# Table of maximum zone-centre phonon frequency without LO shift, shear modulus, elastic constant C11 and elastic constant C12 for crystals that contain cerium

For 6 crystals that contain cerium, the table gives the maximum zone-centre phonon frequency without LO shift, shear modulus, elastic constant C11 and elastic constant C12 as calculated with PBEsol using the unnamed plane-wave code.

```
crystal,"max. phonon at Γ, no LO shift (cm⁻¹)",shear modulus (GPa),C11 (GPa),C12 (GPa)
CeYCo6B4 (P6/mmm),665,124.1,407.64,106
Ce2YO3 (P-3m1),408,92.9,277.32,84
Ce2GdO3 (P-3m1),401,90.8,272.45,87
LaCe2O3 (P-3m1),386,83.2,259.44,92
CeNiAs (P6_3/mmc),273,53.8,205.60,113
Ce2ZrS6 (P-3m1),293,24.7,136.41,70
```

Of the crystals listed, CeYCo6B4 has the highest maximum zone-centre phonon frequency without LO shift, at 665 cm⁻¹, and CeNiAs the lowest, at 273 cm⁻¹. Where the elastic constant C11 is higher, the maximum zone-centre phonon frequency without LO shift is usually higher as well. CeNiAs runs against this: its elastic constant C11 is higher than that of Ce2ZrS6 (205.60 GPa against 136.41 GPa), yet its maximum zone-centre phonon frequency without LO shift is lower (273 cm⁻¹ against 293 cm⁻¹).